### Calculated minimum direct gap, density and lattice parameter a of crystals of space group F-43m that contain oxygen

The table below lists the minimum direct gap, density and lattice parameter a of 12 crystals of space group F-43m that contain oxygen, which we calculate with r2SCAN in VASP 6.6.1. The formula gives the mean atomic mass, so no calculation enters it.

```
crystal     minimum direct gap (eV)  density (g/cm³)    a (Å)  mean atomic mass (u)
HgSO4                         2.460            3.286   8.4327                  49.4
BaSrZrSnO6                    5.067            6.218   8.2773                  53.1
BaNaHfBiO6                    1.979            7.521   8.2844                  64.4
Li6PClO5                      6.410            2.271   8.1935                  14.5
MgZnGa4O8                     3.651            5.666   8.3497                  35.5
SiPb6O8                       2.791            7.702  10.6464                  93.3
SiSn6O8                       2.045            5.188  10.3591                  57.9
SrCaHfPbO6                    3.273            7.094   8.2942                  60.9
SrCaZrHfO6                    4.064            5.899   8.2205                  49.3
SiGe6O8                       2.947            4.085   9.8731                  39.5
Mg4HfSiO8                     5.258            4.918   8.3548                  30.8
BaNaLaTeO6                    3.650            6.367   8.1706                  52.3
```

Most crystals that have a higher mean atomic mass show a smaller minimum direct gap. The tendency does not hold for BaSrZrSnO6 and SiGe6O8. With 53.1 u against 39.5 u, BaSrZrSnO6 has the higher mean atomic mass, yet its minimum direct gap (5.067 eV) is larger than that of SiGe6O8 (2.947 eV). A further case is SrCaHfPbO6, which has a higher mean atomic mass than HgSO4 (60.9 u and 49.4 u) but a minimum direct gap that is larger than the one for HgSO4 (3.273 eV versus 2.460 eV).